This file holds minimum optical phonon frequency, density and maximum zone-centre phonon frequency without LO shift for 18 crystals of space group P3m1. The values come from PET-OMat-S calculations run in UPET 0.3.1.

| crystal | min. optical phonon at Γ (cm⁻¹) | density (g/cm³) | max. phonon at Γ, no LO shift (cm⁻¹) |
|---|---|---|---|
| NiIrRu | 107.07 | 14.7 | 244.70 |
| MgSiP2 | 91.34 | 2.2 | 506.93 |
| V3Al2WC2 | 84.54 | 6.9 | 672.53 |
| Mg2CdCo3O6 | 68.12 | 5.8 | 579.08 |
| Ni5Pd3Si2Ge2 | 49.27 | 8.6 | 348.59 |
| LaScGaN3 | 48.68 | 6.3 | 566.60 |
| Ge5Sn2C | 37.64 | 5.3 | 509.32 |
| Ga3InSb2As2 | 35.10 | 5.2 | 236.22 |
| In5Ni2Ag2Bi | 34.95 | 8.5 | 164.84 |
| VTlSnC | 32.19 | 7.6 | 797.08 |
| In3BSbP3 | 28.65 | 4.8 | 475.35 |
| Co5NiAg6 | 20.15 | 9.6 | 265.60 |
| Cd2PbTe3 | 13.51 | 5.6 | 135.37 |
| NiPtSi3 | −29.89 | 7.6 | 339.75 |
| Fe3CoAu2 | −43.61 | 12.2 | 235.24 |
| Na2CuBr2Cl | −48.38 | 3.6 | 216.85 |
| NbSi5Ge3C3 | −86.50 | 4.5 | 843.31 |
| Si2GePbO8 | −183.27 | 3.0 | 1165.71 |

Knowing the density of a crystal here does not help predict its minimum optical phonon frequency.

In the phonon table, imaginary frequencies have a minus sign. Any structure with such a frequency is not stable in this form.